## Work function and density of states near the Fermi level for films with (001) faces

For 8 films with (001) faces we calculated the work function and density of states near the Fermi level with optB88-vdW in SIESTA. The values are set out in the following table. The geometries used here are those obtained from an earlier relaxation with PBE.

<table>
<tr><th>crystal</th><th>crystal structure</th><th>film</th><th>work function (eV)</th><th>DOS within 0.2 eV of the Fermi level (states/eV per atom)</th></tr>
<tr><td>HfN(001)</td><td>rock salt</td><td>20.4 Å</td><td>2.3</td><td>0.3</td></tr>
<tr><td>MoSiGe(001)</td><td>Cmcm</td><td>4.6 Å</td><td>4.4</td><td>0.8</td></tr>
<tr><td>MnCrAlSb(001)</td><td>P2_1</td><td>9.9 Å</td><td>4.2</td><td>0.8</td></tr>
<tr><td>CoNiSiGe(001)</td><td>P2_1/m</td><td>5.9 Å</td><td>4.4</td><td>0.7</td></tr>
<tr><td>W5Mo2(001)</td><td>C2/m</td><td>15.8 Å</td><td>3.5</td><td>0.7</td></tr>
<tr><td>Cd2Ni3Sn2(001)</td><td>C2/m</td><td>14.7 Å</td><td>4.2</td><td>0.7</td></tr>
<tr><td>GaAu(001)</td><td>Pnma</td><td>9.7 Å</td><td>4.3</td><td>0.4</td></tr>
<tr><td>ReTe2(001)</td><td>Pa-3</td><td>13.1 Å</td><td>4.7</td><td>0.6</td></tr>
</table>

No clear trend links work function with density of states near the Fermi level across these crystals.